## Results for cadmium-doped crystals: substitution energy and distance to the site's neighbours

Each row gives the calculated substitution energy and distance to the site's neighbours for one of 16 cadmium-doped crystals. The calculations used MACE-MPA-0, run in MACE 0.3.16.

| crystal | crystal structure | defect | substitution energy (eV) | mean distance to neighbours (Å) |
|---|---|---|---|---|
| LaAgPbSb | P4/nmm | Cd-doped, cell of 32 atoms | −0.16 | 3.2650 |
| InBr | Cmcm | Cd-doped, cell of 24 atoms | 0.67 | 3.2638 |
| BiSbTe3 | – | Cd-doped, sheet, cell of 20 atoms | −0.10 | 3.1285 |
| ZrAg5 | P4/mmm | Cd-doped, cell of 24 atoms | −0.14 | 3.0263 |
| Nb2AlC | P6_3/mmc | Cd-doped, −0.75% biaxial strain in the (0001) plane, cell of 32 atoms | 1.31 | 3.0112 |
| Hf4Al3 | P6/mmm | Cd-doped, cell of 28 atoms | 0.99 | 2.9759 |
| Ga2InAu2 | P6_3/mmc | Cd-doped, cell of 30 atoms | 0.12 | 2.9264 |
| CuAgHgGeTe4 | I-4 | Cd-doped, cell of 40 atoms | −0.54 | 2.9089 |
| Ga2SbAs | P3m1 | Cd-doped, cell of 36 atoms | 0.17 | 2.7242 |
| WSi2 | I4/mmm | Cd-doped, cell of 27 atoms | 3.19 | 2.6868 |
| AlIn3P4 | P-42m | Cd-doped, −2.4% biaxial strain in the (001) plane, cell of 32 atoms | 1.15 | 2.5614 |
| LuF3 | P-3m1 | Cd-doped, +1.2% biaxial strain in the (0001) plane, cell of 36 atoms | 8.95 | 2.3533 |
| TiAl2O5 | Cmcm | Cd-doped, cell of 48 atoms | 6.55 | 2.2697 |
| Al2Ga3InN6 | P3m1 | Cd-doped, cell of 36 atoms | 4.16 | 2.2340 |
| SiO2 | P3_221 | Cd-doped, cell of 54 atoms | 9.62 | 2.0980 |
| AlGaB2N4 | P3m1 | Cd-doped, cell of 32 atoms | 3.80 | 2.0879 |

The distance to the site's neighbours and the substitution energy broadly move in opposite directions across the table. Cd-doped InBr and Cd-doped CuAgHgGeTe4 depart from this. Cd-doped InBr has the larger distance to the site's neighbours (3.2638 Å against 2.9089 Å), yet its substitution energy is higher (0.67 eV against −0.54 eV). The distance to the site's neighbours hardly separates Cd-doped SiO2 (2.0980 Å) from Cd-doped AlGaB2N4 (2.0879 Å). Their substitution energies, 9.62 eV and 3.80 eV, differ distinctly. The 3 crystals that contain silver have a mean substitution energy of −0.28 eV, against 3.12 eV for the others. The substitution energy ranges from −0.54 eV for Cd-doped CuAgHgGeTe4 to 9.62 eV for Cd-doped SiO2. Only neutral defects are considered. The pure elements serve as the reservoir for exchanged atoms.